### Table of surface energy and mean nearest-neighbour distance for films that contain silver

Calculated values of surface energy and mean nearest-neighbour distance for 9 films that contain silver follow. Method: MACE-MPA-0. Program: MACE.

```
crystal           crystal structure    film  surface energy (J/m²)  mean nearest-neighbour distance (Å)
Zn2AgBO4(100)                 I-42m  11.8 Å                   1.15                                 1.72
BaAgAs(11-20)              P6_3/mmc   4.5 Å                   0.65                                 2.84
Al6Ag(100)                     C2/m   4.3 Å                   0.91                                 2.73
Al2NiAg(11-20)                  R3m   5.7 Å                   1.08                                 2.51
Li2AgBr3(010)                  C2/m   6.0 Å                   0.25                                 2.67
InAgGe2O6(11-20)                R-3   5.2 Å                   0.38                                 1.88
Ag2SeO4(001)                   Fddd  15.7 Å                   0.32                                 1.87
Ag2SO4(001)                    Fddd  15.3 Å                   0.28                                 1.73
AlCuAg(11-20)                  P3m1   7.0 Å                   0.96                                 2.55
```

Zn2AgBO4(100) has the highest surface energy in the table (1.15 J/m²), Li2AgBr3(010) the lowest surface energy (0.25 J/m²). In this table, the surface energy does not follow the mean nearest-neighbour distance in any clear way. Similar mean nearest-neighbour distance does not imply similar surface energy: Zn2AgBO4(100) and Ag2SO4(001) have 1.72 Å and 1.73 Å but 1.15 J/m² and 0.28 J/m².